Calculations with MACE-MPA-0 in MACE 0.3.16 provided the estimated Vickers hardness, Debye temperature, density and longitudinal speed of sound of the 9 crystals that contain arsenic collected in the following table.

| crystal | estimated Vickers hardness (GPa) | elastic Debye temperature (K) | density (g/cm³) | longitudinal speed of sound (km/s) |
|---|---|---|---|---|
| AlGa4As5 (Cm) | 5.10 | 307.4 | 4.8 | 4.866 |
| Al3SbAsP (Pmm2) | 5.20 | 358.8 | 3.5 | 5.818 |
| GaIn2As3 (Cm) | 3.72 | 238.4 | 5.2 | 4.066 |
| GaIn2As2P (P3m1) | 3.76 | 249.3 | 5.0 | 4.286 |
| AlGa3SbAs3 (P3m1) | 4.19 | 272.5 | 4.8 | 4.427 |
| Ga5SbAs4 (Cm) | 4.42 | 271.0 | 5.2 | 4.306 |
| Ga2In2Sb3As (Pm) | 3.24 | 211.2 | 5.3 | 3.722 |
| Al4GaSb2As3 (I-4m2) | 4.40 | 297.8 | 4.2 | 4.984 |
| Al8AsP7 (R3) | 6.01 | 473.9 | 2.7 | 7.055 |

As a rule, though with some deviations, the crystals whose density is higher are those whose longitudinal speed of sound is lower. A counterexample is provided by Ga5SbAs4 and GaIn2As2P. With a density of 5.2 g/cm³, Ga5SbAs4 exceeds the 5.0 g/cm³ of GaIn2As2P in this respect, yet its longitudinal speed of sound is higher: 4.306 km/s, as opposed to 4.286 km/s for GaIn2As2P. Of all the entries, Ga2In2Sb3As shows the highest density (5.3 g/cm³), while Al8AsP7 shows the lowest density (2.7 g/cm³).